## Point defects in crystals that contain tin: change in volume per atom and distance to the site's neighbours from calculation

This table gathers change in volume per atom and distance to the site's neighbours for 12 point defects in crystals that contain tin. All of them came from r2SCAN calculations run in GPAW 26.7.0.

```json
[
  {"crystal": "SnC", "crystal structure": "zinc blende", "defect": "25% N", "change in volume (%)": 1.131, "mean distance to neighbours (Å)": 2.20},
  {"crystal": "Si3Sn5", "crystal structure": "P-43m", "defect": "P-doped, cell of 32 atoms", "change in volume (%)": 0.570, "mean distance to neighbours (Å)": 2.65},
  {"crystal": "SiSn", "crystal structure": "P-3m1", "defect": "6.25% P", "change in volume (%)": 0.289, "mean distance to neighbours (Å)": 2.63},
  {"crystal": "PbSnS2", "crystal structure": "P4/mmm", "defect": "Bi-doped, cell of 32 atoms", "change in volume (%)": -0.291, "mean distance to neighbours (Å)": 2.88},
  {"crystal": "MgSn2Pb3Se6", "crystal structure": "P3m1", "defect": "16.7% Sb", "change in volume (%)": -0.457, "mean distance to neighbours (Å)": 2.92},
  {"crystal": "SiGeSn2", "crystal structure": "P3m1", "defect": "25% In", "change in volume (%)": -1.390, "mean distance to neighbours (Å)": 2.77},
  {"crystal": "Si4Ge5Sn3", "crystal structure": "P3m1", "defect": "16.7% Al", "change in volume (%)": -1.703, "mean distance to neighbours (Å)": 2.51},
  {"crystal": "Si3Sn", "crystal structure": "R3m", "defect": "14.3% As", "change in volume (%)": -2.137, "mean distance to neighbours (Å)": 2.43},
  {"crystal": "AuSn", "crystal structure": "NiAs type", "defect": "12.5% Si", "change in volume (%)": -2.786, "mean distance to neighbours (Å)": 2.66},
  {"crystal": "Si3Ge5Sn2", "crystal structure": "Imm2", "defect": "20% P", "change in volume (%)": -2.966, "mean distance to neighbours (Å)": 2.33},
  {"crystal": "Sn", "crystal structure": "P6_3/mmc", "defect": "12.5% P", "change in volume (%)": -5.513, "mean distance to neighbours (Å)": 2.67},
  {"crystal": "GeSn4C3", "crystal structure": "P-43m", "defect": "25% Ga", "change in volume (%)": -5.537, "mean distance to neighbours (Å)": 2.19}
]
```

Across these crystals, the distance to the site's neighbours and the change in volume per atom appeared to vary independently.